The following table contains the band gap and effective electron mass of 18 crystals that contain lead. None of the values are measured. They were obtained from calculations with PBE in VASP. The crystal structures were relaxed beforehand with a different method, PBEsol. The mean atomic mass is not a result of the calculations. It follows directly from the chemical formula.

```
crystal               mean atomic mass (u)  band gap (eV)  electron mass (mₑ)
Zn3PbTe4 (P6_3mc)                   114.22          0.357                0.16
Cs2Pb2Br3Cl3 (Pmmm)                 102.63          1.598                0.21
Zr2Pb3S7 (I4/mmm)                    85.71          0.371                0.29
ZrPbSeO2 (P4/mmm)                    81.88          0.983                0.14
HfSnPb2O6 (I4mm)                     80.76          2.442                0.33
HfSnPb2O6 (P4/mmm)                   80.76          2.482                0.28
ZrHf2SnPb4O12 (Amm2)                 79.39          2.310                0.32
ZrHfPb2O6 (Pmm2)                     78.01          2.234                0.33
SrHf2PbO6 (Fm-3m)                    74.78          3.099                0.37
Rb2PbO3 (Cmcm)                       71.02          1.386                0.44
TiSnPb2O6 (Fm-3m)                    67.70          2.635                0.29
TiSnPb2O6 (R3m)                      67.70          2.573                0.94
Sr2HfPbO6 (Pmm2)                     65.69          1.007                0.27
Sr2ZrPbO6 (Fm-3m)                    56.97          2.784                0.38
K2PbO3 (Cmcm)                        55.57          1.195                0.46
MgPbF4 (P4/mmm)                      51.25          3.757                0.91
ZrAl2PbO6 (P4/mmm)                   44.84          1.888                0.71
Si2GePbO8 (C2)                       38.67          2.043                0.78
```

Among the crystals in the table, TiSnPb2O6 (R3m) has the largest effective electron mass, at 0.94 mₑ, and ZrPbSeO2 the smallest, at 0.14 mₑ. The effective electron mass and the mean atomic mass tend to move in opposite directions: most crystals with a larger effective electron mass have a lower mean atomic mass. The comparison of HfSnPb2O6 (I4mm) with Sr2HfPbO6 runs against this pattern. Although HfSnPb2O6 (I4mm) has a larger effective electron mass (0.33 mₑ versus 0.27 mₑ), its mean atomic mass of 80.76 u is higher than that of Sr2HfPbO6 (65.69 u). Likewise, TiSnPb2O6 (R3m) has a larger effective electron mass than K2PbO3 (0.94 mₑ and 0.46 mₑ, respectively), and yet its mean atomic mass is higher, with 67.70 u compared with 55.57 u.